### Sheets that contain sulfur: ionisation energy, electron affinity and minimum direct gap

The table lists the ionisation energy, electron affinity and minimum direct gap of 12 sheets that contain sulfur, calculated with r2SCAN+D3(BJ) in VASP 6.6.1. Relaxation of the structures was done separately, with PBE+D3(BJ).

| crystal | form | ionisation energy (eV) | electron affinity (eV) | minimum direct gap (eV) |
|---|---|---|---|---|
| Al2SeS | 2 layers | 6.1 | 4.023 | 2.9 |
| InS | single layer | 6.7 | 4.329 | 2.4 |
| SnS2 | turned 180°, S over Sn | 7.0 | 5.281 | 2.0 |
| GeS2 | 4 layers | 5.9 | 4.314 | 1.8 |
| GaInS2 | 4 layers | 5.9 | 4.263 | 1.7 |
| Sb4Se3S3 | 2 layers | 5.3 | 4.214 | 1.3 |
| Sn3Se2S4 | single layer | 6.5 | 5.182 | 1.3 |
| Bi2S2O | single layer | 5.1 | 3.961 | 1.2 |
| LaBiS2O | single layer | 5.3 | 4.150 | 1.1 |
| Sb4Te3S3 | single layer | 5.3 | 4.501 | 1.1 |
| Bi2S3 | parallel, S over a deeper S | 6.3 | 5.246 | 1.0 |
| Sb4Te4SeS | 2 layers | 4.8 | 4.231 | 0.6 |

The electron affinity ranges from 3.961 eV for Bi2S2O to 5.281 eV for SnS2. As a rule, where the electron affinity is larger, the ionisation energy is higher too.

Against this tendency, Sb4Te3S3 has a larger electron affinity than Al2SeS (4.501 eV against 4.023 eV) and yet a lower ionisation energy (5.3 eV against 6.1 eV). Bi2S3 and InS also run against the tendency, since the electron affinity is larger for Bi2S3 (5.246 eV against 4.329 eV) but the ionisation energy of Bi2S3 (6.3 eV) is lower than that of InS (6.7 eV).